## Fermi velocity and density of states near the Fermi level of crystals of space group Cmmm

We calculate the Fermi velocity and density of states near the Fermi level of 6 crystals of space group Cmmm with PBEsol, running Elk, and collect the results in this table. The calculations start from structures already relaxed with LDA. The calculations do not produce the mean atomic mass. We compute it from the formula.

| crystal | mean Fermi velocity (×10⁵ m/s) | DOS within 0.2 eV of the Fermi level (states/eV per atom) | mean atomic mass (u) |
|---|---|---|---|
| TiSi | 4.55 | 0.548 | 38.0 |
| TiMo | 4.98 | 1.063 | 71.9 |
| HfSi | 5.42 | 0.390 | 103.3 |
| NbSi | 7.28 | 0.510 | 60.5 |
| TaSi | 8.41 | 0.404 | 104.5 |
| Ag3Au | 12.02 | 0.276 | 130.1 |

The data show a tendency for the mean atomic mass to follow the Fermi velocity, so crystals with a higher Fermi velocity mostly show a higher mean atomic mass. The tendency does not hold for NbSi and TiMo. Although NbSi has a higher Fermi velocity (7.28 ×10⁵ m/s, against 4.98 ×10⁵ m/s for TiMo), its mean atomic mass of 60.5 u is lower than the 71.9 u of TiMo. The Fermi velocity ranges from 4.55 ×10⁵ m/s for TiSi to 12.02 ×10⁵ m/s for Ag3Au.